# Calculated formation energy, volume per atom and maximum atomic spin moment of crystals that contain chromium

Calculated with PBE in VASP 6.6.1, the formation energy, volume per atom and maximum atomic spin moment of 7 crystals that contain chromium are set out below. Mean atomic masses are taken from the formulae and do not come from the calculations.

```
crystal     structure  mean atomic mass (u)  formation energy (eV/atom)  volume per atom (Å³)  max. spin moment of an atom (μB)
Cr6Sn5B2         Amm2                 71.32                       0.220                 16.24                              2.23
Cr22MoC6        Fm-3m                 45.24                      -0.050                 10.23                              0.00
Cr5In3Ge        P-3c1                 75.23                       0.410                 17.23                              3.05
YbMnCrBi2        P3m1                139.59                      -0.019                 26.73                              3.87
KBa3Cr8As8        P-1                 73.32                      -0.451                 21.45                              2.46
V7CrAs2P4        Cmcm                 48.74                      -0.665                 13.66                              0.00
CrReO4           Immm                 50.37                      -1.716                 10.53                              2.45
```

Crystals with a larger maximum atomic spin moment tend to have a higher mean atomic mass as well. Compare CrReO4 with Cr6Sn5B2: the maximum atomic spin moment is 2.45 μB for CrReO4 and 2.23 μB for Cr6Sn5B2, so larger for CrReO4, whereas the mean atomic mass of CrReO4, 50.37 u, is lower than that of Cr6Sn5B2, 71.32 u.

With PBE, calculated volumes are generally slightly above the measured values, so the densities come out slightly low.